**Results for crystals of space group C2: minimum direct gaps**

The table lists the minimum direct gaps of 7 crystals of space group C2, which we calculate with PBEsol in FLEUR. We take the crystal structures as relaxed with r2SCAN and do not relax them again. We compute the mean atomic mass from the formula rather than from the simulations. These calculations do not show whether all of these crystals can be made, and some of them exist only on paper.

| crystal | mean atomic mass (u) | minimum direct gap (eV) |
|---|---|---|
| In7As2P5 | 79.18 | 0.216 |
| ZnAlInTe2S2 | 75.21 | 0.933 |
| Sc2In2As3F3 | 60.13 | 0.304 |
| Y2ScIn3N6 | 54.27 | 1.282 |
| Al2Cu2TeS3 | 50.60 | 1.157 |
| Sc2In2N3F3 | 41.86 | 1.938 |
| Sc3Al2InN6 | 32.31 | 1.674 |

The minimum direct gap is largest for Sc2In2N3F3, at 1.938 eV, and smallest for In7As2P5, at 0.216 eV. The minimum direct gap and the mean atomic mass tend to run in opposite directions: where the minimum direct gap is larger, the mean atomic mass is usually lower. A case that does not fit is the comparison of ZnAlInTe2S2 (minimum direct gap 0.933 eV, mean atomic mass 75.21 u) with Sc2In2As3F3 (minimum direct gap 0.304 eV, mean atomic mass 60.13 u), where the larger minimum direct gap is accompanied by a higher mean atomic mass. Averaging over the 3 crystals that contain nitrogen, we obtain a minimum direct gap of 1.631 eV. The remaining crystals average 0.652 eV.